### Results for oxygen vacancies: defect formation energy, outward shift of the neighbours and maximum shift of a host atom

Calculations with MACE-MPA-0+D3(BJ) in MACE were made for 11 oxygen vacancies, and the defect formation energy, outward shift of the neighbours and maximum shift of a host atom obtained from them are listed below.

```json
[
  {"crystal": "Zr3HfO8", "crystal structure": "Pmm2", "defect": "O vacancy (site 5 of 6), cell of 23 atoms", "defect formation energy (eV)": 5.8, "mean outward shift of neighbours (Å)": 0.060, "max. shift of a host atom (Å)": 0.103},
  {"crystal": "La3NbO7", "crystal structure": "Cmcm", "defect": "O vacancy (next to 2 Nb), cell of 43 atoms", "defect formation energy (eV)": 5.7, "mean outward shift of neighbours (Å)": -0.061, "max. shift of a host atom (Å)": 0.128},
  {"crystal": "Ga2O3", "crystal structure": "R-3c", "defect": "O vacancy, cell of 39 atoms", "defect formation energy (eV)": 1.7, "mean outward shift of neighbours (Å)": 0.085, "max. shift of a host atom (Å)": 0.140},
  {"crystal": "SnO2", "crystal structure": "Cmmm", "defect": "O vacancy (site 1 of 2), −2.4% biaxial strain in the (110) plane, cell of 23 atoms", "defect formation energy (eV)": 4.5, "mean outward shift of neighbours (Å)": -0.116, "max. shift of a host atom (Å)": 0.160},
  {"crystal": "LiTaO3", "crystal structure": "R3c", "defect": "O vacancy, cell of 39 atoms", "defect formation energy (eV)": 6.6, "mean outward shift of neighbours (Å)": 0.105, "max. shift of a host atom (Å)": 0.182},
  {"crystal": "ZrGeO4", "crystal structure": "I4_1/a", "defect": "O vacancy, cell of 23 atoms", "defect formation energy (eV)": 4.3, "mean outward shift of neighbours (Å)": -0.318, "max. shift of a host atom (Å)": 0.321},
  {"crystal": "Zn2CdO3", "crystal structure": "P3m1", "defect": "O vacancy (site 1 of 6), cell of 35 atoms", "defect formation energy (eV)": 2.5, "mean outward shift of neighbours (Å)": -0.266, "max. shift of a host atom (Å)": 0.332},
  {"crystal": "Al4SiO8", "crystal structure": "C2/m", "defect": "O vacancy (next to 4 Al), cell of 25 atoms", "defect formation energy (eV)": 8.0, "mean outward shift of neighbours (Å)": -0.058, "max. shift of a host atom (Å)": 0.374},
  {"crystal": "Si2GeSnO8", "crystal structure": "Cmm2", "defect": "O vacancy (next to 1 Ge, 1 Si and 1 Sn), cell of 23 atoms", "defect formation energy (eV)": 5.2, "mean outward shift of neighbours (Å)": -0.069, "max. shift of a host atom (Å)": 0.467},
  {"crystal": "Ta3NbO10", "crystal structure": "Amm2", "defect": "O vacancy (site 4 of 6), cell of 27 atoms", "defect formation energy (eV)": 4.6, "mean outward shift of neighbours (Å)": 0.209, "max. shift of a host atom (Å)": 0.949},
  {"crystal": "Ta2NbSbO10", "crystal structure": "Cm", "defect": "O vacancy (site 5 of 8), cell of 27 atoms", "defect formation energy (eV)": 2.3, "mean outward shift of neighbours (Å)": -0.006, "max. shift of a host atom (Å)": 2.506}
]
```

Among the crystals of the table, the O vacancy in Al4SiO8 had the highest defect formation energy, at 8.0 eV, and the O vacancy in Ga2O3 the lowest, at 1.7 eV. The outward shift of the neighbours and the defect formation energy did not show any clear connection here.